Fermi velocity and density of states near the Fermi level of crystals that contain phosphorus

We calculate the Fermi velocity and density of states near the Fermi level of 6 crystals that contain phosphorus. We use r2SCAN and run the calculations in VASP. The table below shows the results. All structures are first relaxed with PBE+D3(BJ). Only then do we compute the values. The formula fixes the mean atomic mass. The calculations do not produce it.

<table>
<tr><th>crystal</th><th>structure</th><th>mean Fermi velocity (×10⁵ m/s)</th><th>mean atomic mass (u)</th><th>DOS within 0.2 eV of the Fermi level (states/eV per atom)</th></tr>
<tr><td>AlAuPI</td><td>R3m</td><td>4.946</td><td>95</td><td>0.28</td></tr>
<tr><td>AlPN2</td><td>P-6m2</td><td>5.143</td><td>21</td><td>0.37</td></tr>
<tr><td>SbAsPN</td><td>P3m1</td><td>5.644</td><td>60</td><td>0.30</td></tr>
<tr><td>AlAuPCl</td><td>R3m</td><td>4.387</td><td>73</td><td>0.22</td></tr>
<tr><td>AlAuPBr</td><td>R3m</td><td>4.303</td><td>84</td><td>0.23</td></tr>
<tr><td>MgMnPCl</td><td>R3m</td><td>1.979</td><td>36</td><td>0.29</td></tr>
</table>

As a rule, a higher mean atomic mass comes with a lower density of states near the Fermi level. The rule is a tendency, not a law. AlAuPCl has a mean atomic mass of 73 u and a density of states near the Fermi level of 0.22 states/eV per atom. AlAuPI has a higher mean atomic mass, 95 u. Its density of states near the Fermi level, 0.28 states/eV per atom, is nonetheless higher. This pair goes against the trend. The mean density of states near the Fermi level is 0.24 states/eV per atom for the 3 crystals that contain gold and 0.32 states/eV per atom for all others. These results say nothing about whether each crystal can be made. Some of the crystals exist only on paper.